Crystals that contain indium: calculated band gap and effective hole mass

For 17 crystals that contain indium, the band gap and effective hole mass were calculated with optB86b-vdW using VASP 6.6.1, and the results are collected in the table below. Structural relaxation was carried out separately, using PBEsol, before the properties were calculated.

| crystal | band gap (eV) | hole mass (mₑ) |
|---|---|---|
| AlGa2In3P6 (P31m) | 1.00 | 0.24 |
| ScInN2 (R3m) | 1.32 | 0.94 |
| YScInN3 (I4mm) | 0.64 | 0.39 |
| Al2GaInN4 (P3m1) | 0.95 | 0.76 |
| In4SeS3 (Pm) | 0.70 | 0.33 |
| AlGa4InN6 (Cm) | 1.45 | 0.50 |
| ScInN2 (I4_1/amd) | 1.59 | 0.53 |
| Al4GaInN6 (Cm) | 2.37 | 0.90 |
| InAlN2 (R3m) | 0.89 | 0.36 |
| AlInO3 (R-3c) | 2.25 | 1.78 |
| AlInS3 (R-3c) | 1.32 | 0.33 |
| Al2GaInO6 (Cm) | 2.80 | 3.28 |
| InBiO3 (C2/m) | 1.69 | 0.95 |
| Lu3InN4 (I4/mmm) | 0.68 | 0.30 |
| LaScInBiO6 (Pm) | 2.11 | 2.24 |
| In2SeS (Pmn2_1) | 0.62 | 0.31 |
| In4Se3S (Pm) | 0.40 | 0.28 |

As a rule, though not in every case, the effective hole mass is larger where the band gap is larger. AlGa2In3P6 and YScInN3 go against this tendency. AlGa2In3P6 has the larger band gap (1.00 eV against 0.64 eV), yet its effective hole mass is smaller (0.24 mₑ against 0.39 mₑ). Al2GaInO6 tops the table for band gap with 2.80 eV, while In4Se3S comes last with 0.40 eV.